# Table of minimum direct gap and effective hole mass for crystals that contain aluminium

The following table holds the minimum direct gap and effective hole mass of 19 crystals that contain aluminium. The values come from calculations in VASP with PBEsol. The crystal structures were relaxed beforehand with PBE. The mean atomic mass requires no calculation. It is fixed by the formula.

```
crystal        structure  minimum direct gap (eV)  mean atomic mass (u)  hole mass (mₑ)
CaHfAl2O6            R32                     3.73                  36.9            0.90
TaNbAl2Pb4O12     I4/mmm                     1.16                  67.4            0.46
Al5BiSb4           I-4m2                     0.83                  83.1            0.12
YSc3Al2N6             C2                     1.30                  30.1            0.40
AlGa4P5            I-4m2                     1.50                  46.1            0.22
AlGa4InN6             Cm                     1.49                  42.1            0.42
HfAl2PbO6            R32                     3.06                  53.6            1.31
Al2GaInN4             Pm                     1.54                  36.8            0.54
Hf2VAlO8             I-4                     1.77                  46.9            2.81
Al4N3F3               C2                     2.97                  20.7            1.93
Al2Ga3InN6            Cm                     1.61                  38.5            0.59
AlGaIn2O6             R3                     1.94                  42.2            1.69
BaHfAl2O6           Imm2                     3.77                  46.6            1.09
AlGaInN3            P3m1                     0.75                  42.3            0.50
Sc2AlGaN4           Pmm2                     1.78                  30.3            0.47
Al2CS                R3m                     1.73                  24.5            0.47
Al4AsP3             Amm2                     1.35                  34.5            0.30
YAl3B2N6            P3m1                     2.50                  23.0            0.76
Al3InB2N6           P3m1                     0.98                  25.1            0.71
```

The minimum direct gap and the effective hole mass tend to rise together: where the minimum direct gap is larger, the effective hole mass is mostly larger as well. Compared with AlGaInN3, AlGa4P5 has a larger minimum direct gap (1.50 eV against 0.75 eV) but an effective hole mass that is smaller (0.22 mₑ against 0.50 mₑ). This pair runs against the tendency. The comparison of CaHfAl2O6 with Hf2VAlO8 gives a further exception. Although the minimum direct gap of CaHfAl2O6 is larger (3.73 eV against 1.77 eV), its effective hole mass is smaller than that of Hf2VAlO8 (0.90 mₑ against 2.81 mₑ). Hf2VAlO8 and Sc2AlGaN4 have nearly the same minimum direct gap (1.77 eV and 1.78 eV) but clearly different effective hole masses (2.81 mₑ and 0.47 mₑ). Averaged over the 4 crystals that contain hafnium, the minimum direct gap is 3.08 eV. For the remaining crystals it is 1.56 eV.

The calculations say nothing about whether every crystal here can be made. Some have so far existed only on paper.